**Density, shear modulus and elastic constant C11 across crystals that contain selenium**

Here are 13 crystals that contain selenium with their density, shear modulus and elastic constant C11. The values come from PBEsol calculations run in VASP 6.6.1.

| crystal | structure | density (g/cm³) | shear modulus (GPa) | C11 (GPa) |
|---|---|---|---|---|
| ZnHg2Se3 | P3m1 | 7.280 | 17 | 78 |
| Cd3HgTeSe3 | P3m1 | 6.276 | 14 | 68 |
| InAgSe2 | P-4m2 | 5.788 | 14 | 78 |
| InAgSe2 | P3m1 | 5.730 | 10 | 67 |
| Zn2TeSe | P-4m2 | 5.576 | 25 | 98 |
| Zn3TeSe2 | I-4m2 | 5.510 | 26 | 103 |
| ZnCd5Se3S3 | P3m1 | 5.215 | 18 | 86 |
| Zn3CdSe2S2 | R3m | 4.972 | 26 | 107 |
| Mg3ZnSe4 | R-3m | 4.772 | 41 | 124 |
| MgCdSe2 | P-6m2 | 4.737 | 15 | 77 |
| MgGa2Se4 | I-42m | 4.607 | 18 | 61 |
| Al2AgAsSe2 | I-4m2 | 4.598 | 23 | 105 |
| KNaSe | P4/nmm | 2.518 | 11 | 35 |

At the top end for shear modulus is Mg3ZnSe4 with 41 GPa. At the bottom is InAgSe2 (P3m1) with 10 GPa. Broadly, the crystals with a higher elastic constant C11 are the ones with a higher shear modulus, though there are exceptions. One exception is InAgSe2 (P-4m2) compared with MgGa2Se4: the elastic constant C11 of InAgSe2 (P-4m2) is higher (78 GPa against 61 GPa), but its shear modulus is lower, at 14 GPa against 18 GPa. Averaged over the 6 crystals that contain zinc, the shear modulus is 26 GPa, compared with 15 GPa for the others.